The table lists the mean nearest-neighbour distance, work function, surface energy and band gap of 9 films that contain yttrium, calculated with PBEsol in Quantum ESPRESSO.

| crystal | crystal structure | film | mean nearest-neighbour distance (Å) | work function (eV) | surface energy (J/m²) | band gap (eV) |
|---|---|---|---|---|---|---|
| YS(001) | rock salt | 16.4 Å | 2.67 | 2.4 | 0.700 | 0.0 |
| LaY(11-20) | WC type | 9.0 Å | 3.50 | 2.9 | 0.972 | 0.0 |
| YScN2(110) | P4/mmm | 14.1 Å | 2.25 | 3.3 | 1.026 | 0.0 |
| YSb(110) | rock salt | 10.8 Å | 3.01 | 4.1 | 1.191 | 0.0 |
| YSc5N6(010) | Cmmm | 20.4 Å | 2.21 | 3.9 | 1.480 | 0.0 |
| YNi2B2C(100) | I4/mmm | 3.5 Å | 1.80 | 4.4 | 2.369 | 0.0 |
| YNiC2(010) | Amm2 | 6.7 Å | 1.79 | 4.4 | 2.448 | 0.0 |
| YN(110) | rock salt | 8.6 Å | 2.31 | 2.7 | 2.484 | 0.0 |
| Y2Sc2InN5(100) | C2/m | 14.3 Å | 2.16 | 3.4 | 3.058 | 0.0 |

LaY(11-20) has the largest mean nearest-neighbour distance in the table at 3.50 Å, while YNiC2(010) has the smallest at 1.79 Å. In most cases, the surface energy is lower where the mean nearest-neighbour distance is larger. The trend does not hold for YN(110) and YSc5N6(010). Although the mean nearest-neighbour distance of YN(110) is larger (2.31 Å versus 2.21 Å), its surface energy, 2.484 J/m², is higher than that of YSc5N6(010), 1.480 J/m².